Substitution energy, distance to the site's neighbours and change in volume per atom of point defects in crystals that contain fluorine

We calculate the substitution energy, distance to the site's neighbours and change in volume per atom of 7 point defects in crystals that contain fluorine with SevenNet-l3i5, using SevenNet, and collect the results in the table below.

| crystal | crystal structure | defect | substitution energy (eV) | mean distance to neighbours (Å) | change in volume (%) |
|---|---|---|---|---|---|
| Sc2H3F3 | R32 | O-doped, cell of 32 atoms | 1.235 | 1.86 | -17.53 |
| KLaF4 | Pmn2_1 | Ca-doped, cell of 24 atoms | -0.504 | 2.28 | -3.83 |
| Sr2Ti2Sb2OF2 | I4/mmm | S-doped, cell of 36 atoms | -1.244 | 2.67 | -1.60 |
| PbClF | Pmmn | O-doped, −2% biaxial strain in the (100) plane, cell of 24 atoms | 2.905 | 2.38 | 0.03 |
| NaF | rock salt | O-doped, cell of 32 atoms | 4.653 | 2.41 | 1.61 |
| AlTlF4 | I4/mcm | Si-doped, cell of 24 atoms | 2.879 | 1.72 | 2.95 |
| BaSrI2F2 | P2_1/m | O-doped, cell of 24 atoms | 3.150 | 2.60 | 3.20 |

Crystals with a higher substitution energy mostly have a larger change in volume per atom as well. Compare O-doped Sc2H3F3 with S-doped Sr2Ti2Sb2OF2: O-doped Sc2H3F3 has the higher substitution energy, 1.235 eV against -1.244 eV, while its change in volume per atom of -17.53 % is smaller than the -1.60 % of S-doped Sr2Ti2Sb2OF2. Of all crystals in the table, O-doped NaF has the highest substitution energy (4.653 eV) and S-doped Sr2Ti2Sb2OF2 the lowest (-1.244 eV). All defects here carry no charge. We take their energies for atoms exchanged with the pure elements.